# Table of elastic constant C11, mean nearest-neighbour distance, longitudinal speed of sound and elastic constant C12 for crystals of space group I-4

Calculations with PBEsol, carried out in VASP, gave the elastic constant C11, mean nearest-neighbour distance, longitudinal speed of sound and elastic constant C12 of 12 crystals of space group I-4 shown in the table.

```
crystal     C11 (GPa)  mean nearest-neighbour distance (Å)  longitudinal speed of sound (km/s)  C12 (GPa)
HfSnS4             17                               2.3909                                 2.2          3
HfTiS4             20                               2.2778                                 2.4          2
GaAsS4             37                               2.2071                                 3.5          0
Al2CdTe4           44                               2.6610                                 3.2         19
ZnAl2Te4           52                               2.6378                                 3.5         24
Tl2CuAgTe4         54                               2.6565                                 3.0         38
Li2ZnSiS4          70                               2.2297                                 5.4         31
CaAl2S4            89                               2.3346                                 4.9         19
GeCO4             119                               1.4562                                 5.5          2
MgIn2GeN4         195                               1.9738                                 6.3        123
YV2InO8           251                               1.8223                                 6.5        138
ZrHfSiGeO8        429                               1.7881                                 7.4        192
```

On the whole, the longitudinal speed of sound and the mean nearest-neighbour distance moved in opposite directions: crystals whose longitudinal speed of sound was higher mostly had a smaller mean nearest-neighbour distance. An exception was Al2CdTe4, whose longitudinal speed of sound of 3.2 km/s exceeded the 2.2 km/s of HfSnS4, while its mean nearest-neighbour distance of 2.6610 Å was larger than the 2.3909 Å of HfSnS4. The largest mean nearest-neighbour distance in the set belonged to Al2CdTe4, at 2.6610 Å, while GeCO4 had the smallest mean nearest-neighbour distance, at 1.4562 Å.